## Crystals that contain antimony: density, mean nearest-neighbour distance and formation energy

Logged here are 8 crystals that contain antimony with their density, mean nearest-neighbour distance and formation energy, computed at the PBEsol level using Quantum ESPRESSO 7.5. The mean atomic mass given in the table is simply taken from the formula of each crystal.

```
crystal         structure  mean atomic mass (u)  density (g/cm³)  mean nearest-neighbour distance (Å)  formation energy (eV/atom)
Ga3SbN2                R3                    60              5.7                                2.039                      -0.041
GaSb          zinc blende                    96              5.6                                2.644                      -0.121
ScVAl2Sb2            F222                    66              5.9                                2.764                      -0.207
HgGeSb2               R3m                   129              6.8                                2.687                       0.165
AlGaIn2SbAs3           Pm                    84              5.2                                2.535                      -0.193
BiSb                  R3m                   165              8.5                                3.008                      -0.012
CdSbO3                 R3                    56              6.9                                2.092                      -1.231
In4SbAs3             P3m1                   101              5.6                                2.659                      -0.140
```

There is a general tendency in the table for a larger mean nearest-neighbour distance to go with a higher mean atomic mass, although it does not hold for every pair. It does not hold for ScVAl2Sb2 against GaSb: mean nearest-neighbour distance 2.764 Å against 2.644 Å, but mean atomic mass 66 u against 96 u, so the mean atomic mass of ScVAl2Sb2 is lower.